Calculated mean nearest-neighbour distance and band gap of crystals of space group C2/m

Below, 11 crystals of space group C2/m are compared by their mean nearest-neighbour distance and band gap. Every entry is a calculated result, obtained with HSE06 in the unnamed plane-wave code.

```
crystal,mean nearest-neighbour distance (Å),band gap (eV)
Ni2Pt2W,2.589,0.00
Hf2Nb4C3,2.184,0.00
Fe2Ni4Pt3,2.564,0.00
CoGe,2.349,0.00
NiCuAg2Sn4,2.624,0.00
Na7Ag2P3,2.591,0.98
CdPbS2,2.709,1.32
Mn2As2O7,1.759,2.87
Ba5SeS4,3.202,3.00
In2Ge2O7,1.812,3.89
Mg2V2O7,1.762,4.15
```

The mean nearest-neighbour distance and the band gap appear to vary independently of each other within this set. The mean nearest-neighbour distance ranges from 1.759 Å for Mn2As2O7 to 3.202 Å for Ba5SeS4.